Maximum atomic spin moment and maximum gap near the Fermi level across point defects in crystals that contain lithium

This table covers 11 point defects in crystals that contain lithium. It shows maximum atomic spin moment and maximum gap near the Fermi level. These were computed with r2SCAN, using GPAW. The structures used here come from an earlier relaxation with PBE.

```
crystal     crystal structure                                                                     defect  max. spin moment of an atom (μB)  max. gap near the Fermi level (eV)
Li3PO4                 Pmn2_1                                 Li vacancy (site 1 of 2), cell of 31 atoms                              0.10                                6.49
CsLiBr2                P4/nmm                                 Br vacancy (6-fold site), cell of 31 atoms                              0.03                                3.59
Li3BrCl2                 P3m1                                                 Te-doped, cell of 48 atoms                              0.36                                3.42
NaLiN2O6                  R-3                                                 Cd-doped, cell of 40 atoms                              0.06                                2.95
LiScBi2O7                  C2                                                                    14.3% N                              0.41                                2.60
Li2Se                    Immm  F interstitial, +0.5% biaxial strain in the (110) plane, cell of 25 atoms                              0.31                                2.58
NaLiTaNbO6                 C2                                          Cu interstitial, cell of 31 atoms                              0.30                                2.09
Li2ZrWO6                   R3                                                                    16.7% N                              0.28                                1.55
Li16Nb2N8O                R-3                                  N vacancy (site 1 of 2), cell of 26 atoms                              0.33                                1.47
LiBeAs                 P4/nmm                                               As vacancy, cell of 47 atoms                              0.02                                1.00
Li2CuO2                  Immm                                                                      25% F                              0.35                                0.75
```

There is no clear link between maximum atomic spin moment and maximum gap near the Fermi level in these data. The maximum gap near the Fermi level ranges from 0.75 eV for Li2CuO2 with 25% F to 6.49 eV for the Li vacancy in Li3PO4.